### Crystals that contain lead: computed mean nearest-neighbour distance and band gap

Below you will find mean nearest-neighbour distance and band gap of 15 crystals that contain lead. The numbers come from rVV10 calculations run in VASP. The average atomic mass needs no calculation of this kind, since the formula fixes it.

| crystal | mean nearest-neighbour distance (Å) | mean atomic mass (u) | band gap (eV) |
|---|---|---|---|
| HfAl2PbO6 (I-42m) | 2.02 | 53.6 | 2.483 |
| ZrTiPb2O6 (P4mm) | 2.07 | 64.9 | 2.397 |
| ZrSnPb2O6 (P4mm) | 2.17 | 72.0 | 2.309 |
| ZrHfPb2O6 (P4mm) | 2.16 | 78.0 | 2.146 |
| MgPbSe2 (P3m1) | 2.69 | 97.4 | 0.834 |
| ZnPbS2 (P3m1) | 2.49 | 84.2 | 0.677 |
| Pb4Te2SeS (Pm) | 3.01 | 149.4 | 0.535 |
| YPbSbI2 (P-6m2) | 3.21 | 134.3 | 0.408 |
| ZnPbTe2 (P3m1) | 2.81 | 131.9 | 0.336 |
| PbBi2Te2S2 (R-3m) | 3.05 | 134.9 | 0.274 |
| Pb2Bi2Te5 (P-3m1) | 3.14 | 163.4 | 0.000 |
| V3Pb (Pm-3n) | 2.60 | 90.0 | 0.000 |
| HgPb3O4 (P4/mmm) | 2.46 | 110.8 | 0.000 |
| InPbAsI2 (P-6m2) | 3.02 | 130.1 | 0.000 |
| ZnPb3O4 (P4/mmm) | 2.23 | 93.9 | 0.000 |

The mean nearest-neighbour distance is largest for YPbSbI2, at 3.21 Å, and smallest for HfAl2PbO6, at 2.02 Å. Sorting by mean nearest-neighbour distance mostly sorts by mean atomic mass as well: crystals with a larger mean nearest-neighbour distance generally show a higher mean atomic mass. Compare ZnPbS2 with ZnPb3O4: ZnPbS2 has the larger mean nearest-neighbour distance, 2.49 Å against 2.23 Å, and still its mean atomic mass is lower, 84.2 u against 93.9 u.